Density of states near the Fermi level, work function and mean nearest-neighbour distance of films that contain titanium

This section reports calculated density of states near the Fermi level, work function and mean nearest-neighbour distance for 9 films that contain titanium. All values come from PBEsol calculations carried out in GPAW.

| crystal | crystal structure | film | DOS within 0.2 eV of the Fermi level (states/eV per atom) | work function (eV) | mean nearest-neighbour distance (Å) |
|---|---|---|---|---|---|
| Ti2Cu(100) | I4/mmm | 7.2 Å | 1.2 | 3.6 | 2.65 |
| Hf4TiC5(100) | C2/m | 18.6 Å | 0.3 | 3.8 | 2.20 |
| HfTiNb2C4(010) | C2/m | 4.7 Å | 0.6 | 3.9 | 2.15 |
| TiRh(11-20) | R-3m | 10.2 Å | 1.1 | 3.9 | 2.57 |
| TiAl(001) | C2/m | 4.3 Å | 1.4 | 4.0 | 2.66 |
| HfTiSi4(110) | F222 | 6.3 Å | 0.5 | 4.1 | 2.49 |
| Ti2Al3Co(110) | P4mm | 6.1 Å | 1.1 | 4.2 | 2.54 |
| TiCoSiGe(100) | Pmn2_1 | 3.8 Å | 1.1 | 4.7 | 2.35 |
| Ti2FeS4(001) | C2/m | 10.1 Å | 0.5 | 5.0 | 2.27 |

Of the crystals listed, TiAl(001) has the largest mean nearest-neighbour distance, at 2.66 Å, and HfTiNb2C4(010) the smallest mean nearest-neighbour distance, at 2.15 Å. As a rule, though not without exceptions, the crystals with a larger mean nearest-neighbour distance are also those with a higher density of states near the Fermi level. An exception is HfTiSi4(110) compared with HfTiNb2C4(010): although the mean nearest-neighbour distance of HfTiSi4(110) is larger (2.49 Å against 2.15 Å), its density of states near the Fermi level is lower (0.5 states/eV per atom against 0.6 states/eV per atom).